### Calculated electron affinity, band gap and ionisation energy for films that contain oxygen

Values of electron affinity, band gap and ionisation energy for 10 films that contain oxygen follow. They were calculated with HSE06 in VASP. Before these calculations, each structure was relaxed with PBEsol.

| crystal | crystal structure | film | electron affinity (eV) | band gap (eV) | ionisation energy (eV) |
|---|---|---|---|---|---|
| Gd2O3(11-20) | – | 7 Å, Gd at the surface | 1.343 | 3.65 | 5.0 |
| CdO(110) | rock salt | 6.7 Å | 5.076 | 0.65 | 5.7 |
| MgO(001) | rock salt | 16.8 Å | 1.352 | 5.03 | 6.4 |
| MnWO4(001) | P2/c | 7.5 Å | 4.062 | 2.57 | 6.6 |
| KCaCO3F(11-20) | P-6m2 | 12.7 Å | 1.458 | 5.62 | 7.1 |
| Zr5Ti5Se2O18(100) | – | 10 Å, Se at the surface | 4.243 | 3.47 | 7.7 |
| ZrHfO4(010) | Pc | 15.7 Å | 3.026 | 5.31 | 8.3 |
| RbTcO4(001) | I4_1/a | 13.1 Å | 3.746 | 4.90 | 8.6 |
| HfTiO4(100) | C2 | 7.3 Å | 3.977 | 4.76 | 8.7 |
| SnO2(100) | rutile | 7.2 Å | 6.044 | 3.03 | 9.1 |

As the electron affinity rises, the band gap mostly falls. The trend does not hold for ZrHfO4(010) and Gd2O3(11-20). ZrHfO4(010) has the larger electron affinity, 3.026 eV against 1.343 eV, but its band gap is larger, 5.31 eV against 3.65 eV. Of all entries, SnO2(100) has the largest electron affinity and Gd2O3(11-20) the smallest electron affinity, at 6.044 eV and 1.343 eV.